# Notes on maximum zone-centre phonon frequency without LO shift and formation energy in crystals that contain cadmium

For each of 8 crystals that contain cadmium, the maximum zone-centre phonon frequency without LO shift and formation energy were calculated with MACE-MPA-0, using MACE, and are entered in the table. Not all of these crystals need be possible to make. The calculations do not settle that, and some exist only on paper.

| crystal | structure | max. phonon at Γ, no LO shift (cm⁻¹) | formation energy (eV/atom) |
|---|---|---|---|
| Cd2CuSnO4 | Pmm2 | 449.0 | -1.0125 |
| Mn2ZnCdTe4 | Pm | 178.8 | -0.3133 |
| Cd5PbTe5Se | P3m1 | 157.1 | -0.4605 |
| Cd2As2O7 | Fd-3m | 682.6 | -1.2926 |
| CaCd5O6 | P-62m | 408.6 | -1.4684 |
| Cr6CdGe | Pm-3 | 242.2 | 0.2519 |
| CdAgAuSiS4 | I-4 | 447.5 | -0.3809 |
| CdAl2O4 | Pnma | 811.4 | -2.4939 |

Most crystals with a higher maximum zone-centre phonon frequency without LO shift have a lower formation energy, but the trend is not strict. The trend fails for Cd2CuSnO4 and CaCd5O6. Although the maximum zone-centre phonon frequency without LO shift of Cd2CuSnO4 is higher (449.0 cm⁻¹, against 408.6 cm⁻¹), its formation energy is higher, at -1.0125 eV/atom against -1.4684 eV/atom.